Table of densities of states near the Fermi level for crystals that contain germanium

For 12 crystals that contain germanium, the densities of states near the Fermi level were calculated with BLYP using Quantum ESPRESSO. The results are given in the table below. The geometries used here were taken from earlier relaxations with r2SCAN. The mean atomic mass was not calculated but followed directly from the formula of each crystal.

```json
[
  {"crystal": "V3Ge (Pm-3n)", "mean atomic mass (u)": 56.4, "DOS within 0.2 eV of the Fermi level (states/eV per atom)": 1.60},
  {"crystal": "Ni4SiGe (P-6m2)", "mean atomic mass (u)": 55.9, "DOS within 0.2 eV of the Fermi level (states/eV per atom)": 0.58},
  {"crystal": "CoPd5Ge3 (Amm2)", "mean atomic mass (u)": 89.9, "DOS within 0.2 eV of the Fermi level (states/eV per atom)": 0.48},
  {"crystal": "WSiGe (Fdd2)", "mean atomic mass (u)": 94.9, "DOS within 0.2 eV of the Fermi level (states/eV per atom)": 0.42},
  {"crystal": "GeBi2Te2Se2 (R-3m)", "mean atomic mass (u)": 129.1, "DOS within 0.2 eV of the Fermi level (states/eV per atom)": 0.42},
  {"crystal": "HfNiGe2 (Pmn2_1)", "mean atomic mass (u)": 95.6, "DOS within 0.2 eV of the Fermi level (states/eV per atom)": 0.41},
  {"crystal": "ZrTiSi2Ge2 (C2)", "mean atomic mass (u)": 56.8, "DOS within 0.2 eV of the Fermi level (states/eV per atom)": 0.37},
  {"crystal": "LaRhGe3 (I4mm)", "mean atomic mass (u)": 91.9, "DOS within 0.2 eV of the Fermi level (states/eV per atom)": 0.34},
  {"crystal": "NiPd5Ge3 (Amm2)", "mean atomic mass (u)": 89.9, "DOS within 0.2 eV of the Fermi level (states/eV per atom)": 0.24},
  {"crystal": "Pd6SiGe2 (P-6)", "mean atomic mass (u)": 90.2, "DOS within 0.2 eV of the Fermi level (states/eV per atom)": 0.22},
  {"crystal": "Ge3Sn2C (P3m1)", "mean atomic mass (u)": 77.9, "DOS within 0.2 eV of the Fermi level (states/eV per atom)": 0.11},
  {"crystal": "Si6GeC (Cm)", "mean atomic mass (u)": 31.6, "DOS within 0.2 eV of the Fermi level (states/eV per atom)": 0.03}
]
```

- The highest density of states near the Fermi level in the set belonged to V3Ge, at 1.60 states/eV per atom, while Si6GeC had the lowest density of states near the Fermi level, at 0.03 states/eV per atom.
- No clear relation between the mean atomic mass and the density of states near the Fermi level was found in this table.
- With 56.4 u and 55.9 u, V3Ge and Ni4SiGe hardly differed in mean atomic mass. Their density of states near the Fermi level, however, was 1.60 states/eV per atom and 0.58 states/eV per atom.